For 12 point defects in crystals that contain phosphorus I calculated the substitution energy, distance to the site's neighbours and change in volume per atom with PET-OMat-S, running the calculations in UPET. The results are in the table that follows.

```
crystal,crystal structure,defect,substitution energy (eV),mean distance to neighbours (Å),change in volume (%)
Al2AsP,P3m1,"Ge-doped, +1.2% biaxial strain in the (0001) plane, cell of 36 atoms",1.799,2.451,0.6
AlIn3P4,R3m,"Zn-doped, cell of 32 atoms",0.963,2.455,0.0
Ga4PN3,P3m1,"Zn-doped, cell of 32 atoms",0.312,2.061,0.0
SnP,rock salt,"Zn-doped, cell of 32 atoms",0.306,2.735,-1.7
GaIn2P3,P3m1,"Zn-doped, cell of 24 atoms",0.280,2.393,-2.1
GaInP2,P3m1,"Zn-doped, cell of 36 atoms",0.190,2.377,-1.5
Be2SiGeP4,I-4,"S-doped, cell of 32 atoms",0.078,2.295,0.0
GaP,zinc blende,"Se-doped, cell of 32 atoms",0.022,2.558,1.1
Cd2Sn2Sb3P,C2,"In-doped, cell of 32 atoms",-0.003,2.786,-0.3
SnSbPS6,R3,"Cd-doped, cell of 36 atoms",-0.321,2.757,-0.6
InBP2,R3m,"Ge-doped, cell of 28 atoms",-0.385,2.360,-1.7
MoP2,Cmc2_1,"Ti-doped, cell of 36 atoms",-0.680,2.505,0.3
```

The substitution energy and the change in volume per atom do not appear to be related in any clear way here. The 4 crystals that contain indium have a mean change in volume per atom of -1.3 %, the others one of -0.1 %.

Each defect is neutral, and its energy is taken relative to the pure elements with which atoms are exchanged.